### Calculated bulk modulus, transverse speed of sound and Poisson's ratio of crystals that contain arsenic

Here we consider 16 crystals that contain arsenic and report their bulk modulus, transverse speed of sound and Poisson's ratio, which were calculated at the PET-OMAD-S level with UPET.

\begin{tabular}{lrrr}
\hline
crystal & bulk modulus (GPa) & transverse speed of sound (km/s) & Poisson's ratio \\
\hline
Pb3As2O8 (C2) & 35.1 & 1.725 & 0.238 \\
In3AgSbAsSe2 (Pm) & 48.4 & 1.731 & 0.342 \\
In3SbAsP (Imm2) & 52.1 & 2.045 & 0.310 \\
BaLiAs (P-6m2) & 35.0 & 2.108 & 0.255 \\
In5As3P2 (R3m) & 57.0 & 2.263 & 0.295 \\
GaIn3As3N (Pm) & 66.8 & 2.269 & 0.304 \\
Al5InSb5As (Cm) & 50.9 & 2.420 & 0.280 \\
Al8Bi2SbAs5 (I-42m) & 56.7 & 2.551 & 0.277 \\
Al2Ga2SbAs3 (P-4m2) & 59.2 & 2.688 & 0.263 \\
Al5GaIn6As2P10 (P1) & 70.5 & 2.887 & 0.294 \\
AlGa4As3P2 (Cm) & 71.0 & 2.952 & 0.265 \\
OsAsS (P2\_1/c) & 168.5 & 3.304 & 0.230 \\
Al2AsP (R-3m) & 92.3 & 3.324 & 0.297 \\
Al2Ga4AsP2N3 (C2) & 115.4 & 3.639 & 0.274 \\
V4AsPC2 (P-3m1) & 211.6 & 4.660 & 0.237 \\
Al2B6AsP7 (P3m1) & 125.5 & 4.855 & 0.253 \\
\hline
\end{tabular}

Among these crystals, V4AsPC2 has the highest bulk modulus, at 211.6 GPa, while BaLiAs has the lowest, at 35.0 GPa. On the whole, the bulk modulus is higher where the transverse speed of sound is higher, although the trend is not strict. Among the departures from this tendency is BaLiAs. Its transverse speed of sound of 2.108 km/s exceeds the 1.731 km/s of In3AgSbAsSe2, whereas its bulk modulus (35.0 GPa) is lower than the 48.4 GPa found for In3AgSbAsSe2. The comparison of Al5InSb5As with In5As3P2 gives a further case of this kind. With a transverse speed of sound of 2.420 km/s, Al5InSb5As lies above In5As3P2 at 2.263 km/s, and still its bulk modulus (50.9 GPa) is lower than that of In5As3P2 (57.0 GPa). Although the transverse speed of sound of OsAsS (3.304 km/s) is close to that of Al2AsP (3.324 km/s), the bulk modulus is quite different: 168.5 GPa for OsAsS against 92.3 GPa for Al2AsP.